# Band gap, electron affinity and ionisation energy of films with (10-10) faces

For 7 films with (10-10) faces, the band gap, electron affinity and ionisation energy were calculated with PBEsol. The calculations were done in VASP. The table shows the results. The structures used here come from an earlier relaxation with PBE.

```
crystal,crystal structure,film,band gap (eV),electron affinity (eV),ionisation energy (eV)
NaSrP(10-10),P-62m,6.7 Å,0.371,2.474,2.844
LaCl3(10-10),P6_3/m,13.2 Å,3.736,3.947,7.682
CdSe(10-10),wurtzite,3.8 Å,1.689,4.004,5.693
Pb6SeS5(10-10),P-3m1,7.4 Å,0.945,4.200,5.146
GaAs(10-10),wurtzite,14.1 Å,0.623,4.287,4.910
CuCl(10-10),wurtzite,16.6 Å,0.862,4.348,5.210
CdS(10-10),P6_3mc,10.9 Å,1.133,4.679,5.812
```

Most crystals with a higher ionisation energy also show a larger band gap. This does not have to hold for every pair. The trend does not hold for CuCl(10-10) and Pb6SeS5(10-10). CuCl(10-10) has an ionisation energy of 5.210 eV, while Pb6SeS5(10-10) has 5.146 eV. However, CuCl(10-10) has a band gap of 0.862 eV, which is smaller than the 0.945 eV of Pb6SeS5(10-10).